Crystals that contain oxygen: maximum atomic spin moments

Calculated with PBE in VASP, the maximum atomic spin moments of 18 crystals that contain oxygen are collected in the table below. Before these calculations, all structures were relaxed with PBEsol. The mean atomic mass is not a calculated result but follows from the formula.

\begin{tabular}{lrrr}
\hline
crystal & structure & max. spin moment of an atom (μB) & mean atomic mass (u) \\
\hline
Y2Ti2S3O3 & P-4m2 & 0.3 & 42 \\
La2ZrNiO6 & P4/mmm & 0.5 & 52 \\
MgAl4CuO8 & F-43m & 0.6 & 23 \\
TiTaO4 & P-4m2 & 0.7 & 49 \\
Ti2NbVO8 & Pmmm & 1.3 & 31 \\
NbVO4 & I4\_1md & 1.6 & 35 \\
TiNb2VO8 & Cm & 1.6 & 34 \\
NbVO4 & Pmn2\_1 & 1.7 & 35 \\
NbCrSe2O10 & P4 & 1.8 & 33 \\
La2TiFeO6 & Fm-3m & 2.1 & 48 \\
Ba2ReGeO6 & P-3m1 & 2.1 & 63 \\
CaCeFe2O6 & R32 & 2.5 & 39 \\
KYCrO3 & Imm2 & 2.7 & 38 \\
CrInO3 & Pnma & 2.8 & 43 \\
CdFeTeO & Pmmm & 2.9 & 78 \\
Sr4Fe3WO12 & P4/mmm & 3.4 & 45 \\
Li4Fe3CoO8 & R-3m & 3.7 & 24 \\
V2Mn2O7 & C2/m & 4.1 & 29 \\
\hline
\end{tabular}

Across this set, the mean atomic mass does not follow the maximum atomic spin moment in any clear way. Averaged over the 5 crystals that contain iron, the maximum atomic spin moment comes to 2.9 μB. For the others the mean is 1.7 μB. At 4.1 μB, the maximum atomic spin moment of V2Mn2O7 is the largest in the set. That of Y2Ti2S3O3, 0.3 μB, is the smallest.